**Surface energy and mean nearest-neighbour distance in films with (110) faces that contain germanium, computed values**

Using UPET with PET-OMat-S, surface energy and mean nearest-neighbour distance were calculated for 13 films with (110) faces that contain germanium. The table gives the results.

| crystal | crystal structure | film | surface energy (J/m²) | mean nearest-neighbour distance (Å) |
|---|---|---|---|---|
| WMoSi2Ge2(110) | C2/m | 6.1 Å | 1.722 | 2.5798 |
| WSiGe(110) | P4/mmm | 4.6 Å | 1.708 | 2.5771 |
| CdGeAs2(110) | I-42d | 16.8 Å | 0.442 | 2.5149 |
| Si3GeC2(110) | C222_1 | 4.5 Å | 1.145 | 1.9182 |
| BaGe2(110) | I4_1/amd | 5.0 Å | 0.415 | 2.7926 |
| GeSe2(110) | I-42d | 10.7 Å | 0.388 | 2.3332 |
| TiSiGe(110) | F222 | 4.2 Å | 1.655 | 2.5138 |
| ZnRhIrGe(110) | F-43m | 8.6 Å | 1.026 | 2.5625 |
| TiTaSi2Ge2(110) | F222 | 4.2 Å | 1.196 | 2.5981 |
| GeO2(110) | rutile | 6.3 Å | 0.637 | 1.8396 |
| NiPtSiGe(110) | P4mm | 7.0 Å | 0.692 | 2.4352 |
| CoNiSiGe(110) | P4mm | 8.9 Å | 0.950 | 2.3450 |
| GePb(110) | zinc blende | 6.8 Å | 0.443 | 2.8182 |

The surface energy and the mean nearest-neighbour distance do not follow each other in any clear way here. The 7 crystals that contain silicon have a mean surface energy of 1.295 J/m². The others average 0.558 J/m². Between GeSe2(110) (0.388 J/m²) and WMoSi2Ge2(110) (1.722 J/m²) lies the whole spread of surface energy in this table.